For 14 crystals that contain copper I calculated the elastic constant C11, Debye temperature and Young's modulus with MACE-MPA-0, using MACE. The results are in the table.

```json
[
  {"crystal": "TlCuTe2", "structure": "P-4m2", "C11 (GPa)": 55, "elastic Debye temperature (K)": 132, "Young's modulus (GPa)": 29},
  {"crystal": "Cu4Te2SeS", "structure": "P3m1", "C11 (GPa)": 67, "elastic Debye temperature (K)": 172, "Young's modulus (GPa)": 33},
  {"crystal": "Cu4PbP10", "structure": "R3m", "C11 (GPa)": 114, "elastic Debye temperature (K)": 303, "Young's modulus (GPa)": 71},
  {"crystal": "Ti4CuPd", "structure": "P4/mmm", "C11 (GPa)": 130, "elastic Debye temperature (K)": 242, "Young's modulus (GPa)": 55},
  {"crystal": "Cu2O", "structure": "Pn-3m", "C11 (GPa)": 131, "elastic Debye temperature (K)": 172, "Young's modulus (GPa)": 25},
  {"crystal": "ZrCu2Ag", "structure": "Heusler", "C11 (GPa)": 132, "elastic Debye temperature (K)": 281, "Young's modulus (GPa)": 102},
  {"crystal": "Mn3Cu5Ag2", "structure": "P4/mmm", "C11 (GPa)": 143, "elastic Debye temperature (K)": 269, "Young's modulus (GPa)": 85},
  {"crystal": "AlCu3", "structure": "Cu3Au type", "C11 (GPa)": 156, "elastic Debye temperature (K)": 366, "Young's modulus (GPa)": 125},
  {"crystal": "TiAlCu2", "structure": "P4mm", "C11 (GPa)": 157, "elastic Debye temperature (K)": 405, "Young's modulus (GPa)": 136},
  {"crystal": "Cu6RhIr", "structure": "P-6m2", "C11 (GPa)": 228, "elastic Debye temperature (K)": 302, "Young's modulus (GPa)": 133},
  {"crystal": "Al3NiCu2", "structure": "P-3m1", "C11 (GPa)": 232, "elastic Debye temperature (K)": 388, "Young's modulus (GPa)": 115},
  {"crystal": "CoCu2", "structure": "CdI2 type", "C11 (GPa)": 271, "elastic Debye temperature (K)": 401, "Young's modulus (GPa)": 173},
  {"crystal": "TiCuRuW", "structure": "P4mm", "C11 (GPa)": 280, "elastic Debye temperature (K)": 338, "Young's modulus (GPa)": 186},
  {"crystal": "Ta2Al3Cu", "structure": "R-3m", "C11 (GPa)": 319, "elastic Debye temperature (K)": 443, "Young's modulus (GPa)": 257}
]
```

There was a general tendency for a higher elastic constant C11 to go with a higher Young's modulus. This did not hold for Cu2O compared with Cu4Te2SeS. With a higher elastic constant C11 of 131 GPa against 67 GPa, Cu2O still had a lower Young's modulus, 25 GPa against 33 GPa. For the 4 crystals that contain aluminium, the Young's modulus averaged 158 GPa, compared with 89 GPa for the remaining ones. The Young's modulus ranged from 25 GPa for Cu2O up to 257 GPa for Ta2Al3Cu.